The table below lists the density and minimum optical phonon frequency of 14 crystals that contain fluorine. All values were calculated with SevenNet-0 in SevenNet 0.13.0.

| crystal | density (g/cm³) | min. optical phonon at Γ (cm⁻¹) |
|---|---|---|
| BaSnO2F2 (R3m) | 5.9 | 64.04 |
| Cu2NF (P-4m2) | 5.6 | -56.26 |
| Ag2SnF6 (P-31m) | 5.1 | 26.10 |
| Cs3YbF6 (Fm-3m) | 4.7 | -45.14 |
| NiF2 (rutile) | 4.7 | 71.24 |
| InSbOF5 (C2/m) | 4.6 | 29.14 |
| NaCo5O3F5 (Cm) | 4.5 | 67.06 |
| FeSnF4 (Cmmm) | 4.4 | 35.70 |
| FeCoF4 (Cmmm) | 4.2 | 60.86 |
| FeF2 (rutile) | 4.1 | 79.42 |
| Mg2SnF6 (P-62m) | 3.7 | 84.46 |
| Li2AgF4 (Cmmm) | 3.6 | -68.87 |
| Li2AgF6 (P-42_1m) | 3.5 | 21.34 |
| NbS2F (Amm2) | 2.9 | -161.54 |

In this table, the density and the minimum optical phonon frequency do not seem to be related in any clear way. Of all the crystals in the table, Mg2SnF6 has the highest minimum optical phonon frequency, at 84.46 cm⁻¹, and NbS2F has the lowest minimum optical phonon frequency, at -161.54 cm⁻¹. When you read the table, look out for negative numbers. They stand for imaginary frequencies, and an imaginary frequency means the structure is not stable as it is.